This section treats 8 crystals of space group P-43m. The table gives their mean nearest-neighbour distance and band gap, each computed with HSE06 in VASP.

| crystal | mean nearest-neighbour distance (Å) | band gap (eV) |
|---|---|---|
| ZnPb3Te4 | 2.872 | 0.33 |
| Ga4SbAs3 | 2.495 | 0.79 |
| Ga4As3P | 2.413 | 1.65 |
| Mg4Se3S | 2.509 | 3.73 |
| Be4SO3 | 1.747 | 3.99 |
| Mg3ZnS4 | 2.399 | 4.09 |
| CaHF | 2.362 | 5.03 |
| Ca4H3F5 | 2.364 | 6.35 |

Crystals with a larger mean nearest-neighbour distance mostly have a smaller band gap. Ca4H3F5 and Be4SO3 depart from the trend. With a mean nearest-neighbour distance of 2.364 Å, Ca4H3F5 exceeds Be4SO3 (1.747 Å), yet the band gap of Ca4H3F5, 6.35 eV, is larger than that of Be4SO3, 3.99 eV. Consider Ga4As3P and Mg3ZnS4. Their mean nearest-neighbour distance nearly coincides at 2.413 Å and 2.399 Å, while the band gap takes the distinct values 1.65 eV and 4.09 eV. The mean nearest-neighbour distance spans a range from 1.747 Å for Be4SO3 to 2.872 Å for ZnPb3Te4.